### Density of states near the Fermi level, distance to the site's neighbours and substitution energy across silicon-doped crystals

The table holds calculated density of states near the Fermi level, distance to the site's neighbours and substitution energy for 9 silicon-doped crystals. All runs used PBE in VASP 6.6.1.

| crystal | crystal structure | defect | DOS within 0.4 eV of the Fermi level (states/eV per atom) | mean distance to neighbours (Å) | substitution energy (eV) |
|---|---|---|---|---|---|
| GaIn2SbAs2 | P3m1 | Si-doped, cell of 24 atoms | 0.151 | 2.5745 | 1.11 |
| GaIn2Te3 | P-3m1 | Si-doped, cell of 24 atoms | 0.452 | 2.9388 | 0.93 |
| In2SbP | R3m | Si-doped, cell of 28 atoms | 0.135 | 2.4575 | 1.31 |
| Al2Cu | CdI2 type | Si-doped, cell of 27 atoms | 0.272 | 2.7641 | 0.46 |
| GaPt | P2_13 | Si-doped, cell of 32 atoms | 0.180 | 2.5810 | 0.07 |
| BaMg2Al2 | Cm | Si-doped, cell of 30 atoms | 0.527 | 2.7745 | -0.36 |
| TiAl | WC type | Si-doped, cell of 36 atoms | 1.066 | 2.8364 | -0.46 |
| Al6CoRh | P-6m2 | Si-doped, cell of 32 atoms | 0.269 | 2.3787 | 0.68 |
| ZrAs | P6_3/mmc | Si-doped, cell of 32 atoms | 0.366 | 2.7787 | 1.09 |

- The density of states near the Fermi level and the substitution energy tend to move in opposite directions in this table.
- Compare Si-doped GaIn2Te3 with Si-doped GaPt: Si-doped GaIn2Te3 has the higher density of states near the Fermi level (0.452 states/eV per atom versus 0.180 states/eV per atom), but a substitution energy (0.93 eV) that is higher than that of Si-doped GaPt (0.07 eV).
- The 3 crystals that contain indium have a mean substitution energy of 1.12 eV. The others average 0.25 eV.
- The substitution energy is highest for Si-doped In2SbP and lowest for Si-doped TiAl, at 1.31 eV and -0.46 eV respectively.

I treat the defects as neutral, with energies for exchange of atoms with the pure elements.